### Table of reflectance at 589 nm and effective hole mass, crystals that contain sulfur

The table lists reflectance at 589 nm and effective hole mass for 6 crystals that contain sulfur, calculated with r2SCAN in VASP.

| crystal | reflectance at 589 nm (%) | hole mass (mₑ) |
|---|---|---|
| CuSiSbS (R3m) | 36.1 | 0.289 |
| GaInCu2S4 (I-42m) | 25.4 | 0.362 |
| Zn3Be2TeS4 (R3m) | 19.0 | 0.368 |
| Ba3AsPS8 (P3m1) | 18.3 | 0.819 |
| ZnS (P6_3mc) | 18.1 | 0.440 |
| Be4SO3 (Imma) | 9.9 | 0.821 |

The largest effective hole mass in the table belongs to Be4SO3 (0.821 mₑ), the smallest to CuSiSbS (0.289 mₑ). A larger effective hole mass generally goes with a lower reflectance at 589 nm, though not in every case. An exception: Ba3AsPS8 has a larger effective hole mass than ZnS (0.819 mₑ, 0.440 mₑ), while its reflectance at 589 nm of 18.3 % is higher than the 18.1 % of ZnS.

Calculations of this kind leave open whether each crystal can be made. Some of them exist only on paper.